# Longitudinal speed of sound and Fermi velocity of crystals that contain nitrogen

For 10 crystals that contain nitrogen the longitudinal speed of sound and Fermi velocity were computed with LDA, using VASP 6.6.1, and the results are listed below.

| crystal | structure | longitudinal speed of sound (km/s) | mean Fermi velocity (×10⁵ m/s) |
|---|---|---|---|
| CrN | rock salt | 8.53 | 3.40 |
| TiInN2 | P4/mmm | 7.25 | 4.48 |
| TaNbN2 | P-6m2 | 7.65 | 4.74 |
| AlBSbN | R3m | 6.29 | 5.35 |
| ZrN | NiAs type | 8.16 | 5.68 |
| HfN | NiAs type | 6.24 | 5.81 |
| ScTiN2 | P4/mmm | 10.30 | 6.70 |
| TiN | rock salt | 10.30 | 7.37 |
| WN | WC type | 6.41 | 7.44 |
| HfN | rock salt | 6.19 | 11.21 |

TiN and WN have nearly the same Fermi velocity (7.37 ×10⁵ m/s and 7.44 ×10⁵ m/s), but their longitudinal speeds of sound differ clearly, at 10.30 km/s and 6.41 km/s. In this table there is no clear relation between the Fermi velocity and the longitudinal speed of sound. If you take only the 3 crystals that contain titanium, their mean longitudinal speed of sound is 9.28 km/s. For the others it is 7.07 km/s.